For 7 crystals of the Cu3Au type, PBEsol calculations in the unnamed plane-wave code yield the maximum zone-centre phonon frequency without LO shift, Fermi velocity, minimum optical phonon frequency and lattice parameter a shown in the table.

```json
[
  {"crystal": "CoCu3", "max. phonon at Γ, no LO shift (cm⁻¹)": 266, "mean Fermi velocity (×10⁵ m/s)": 1.967, "min. optical phonon at Γ (cm⁻¹)": 179, "a (Å)": 3.5429},
  {"crystal": "InCu3", "max. phonon at Γ, no LO shift (cm⁻¹)": 213, "mean Fermi velocity (×10⁵ m/s)": 11.268, "min. optical phonon at Γ (cm⁻¹)": 113, "a (Å)": 3.7902},
  {"crystal": "NbIr3", "max. phonon at Γ, no LO shift (cm⁻¹)": 172, "mean Fermi velocity (×10⁵ m/s)": 6.127, "min. optical phonon at Γ (cm⁻¹)": 140, "a (Å)": 3.8815},
  {"crystal": "HfRh3", "max. phonon at Γ, no LO shift (cm⁻¹)": 210, "mean Fermi velocity (×10⁵ m/s)": 4.362, "min. optical phonon at Γ (cm⁻¹)": 137, "a (Å)": 3.8944},
  {"crystal": "Zr3Ag", "max. phonon at Γ, no LO shift (cm⁻¹)": 198, "mean Fermi velocity (×10⁵ m/s)": 2.850, "min. optical phonon at Γ (cm⁻¹)": 107, "a (Å)": 4.3432},
  {"crystal": "Zr3Hf", "max. phonon at Γ, no LO shift (cm⁻¹)": 180, "mean Fermi velocity (×10⁵ m/s)": 4.628, "min. optical phonon at Γ (cm⁻¹)": 101, "a (Å)": 4.4526},
  {"crystal": "LaSn3", "max. phonon at Γ, no LO shift (cm⁻¹)": 148, "mean Fermi velocity (×10⁵ m/s)": 6.225, "min. optical phonon at Γ (cm⁻¹)": 60, "a (Å)": 4.7317}
]
```

A larger lattice parameter a usually goes with a lower minimum optical phonon frequency in this set. The trend fails for NbIr3 against InCu3: NbIr3 leads in lattice parameter a (3.8815 Å against 3.7902 Å), but its minimum optical phonon frequency is higher (140 cm⁻¹ against 113 cm⁻¹). CoCu3 has the highest minimum optical phonon frequency in the table, at 179 cm⁻¹, and LaSn3 the lowest, at 60 cm⁻¹.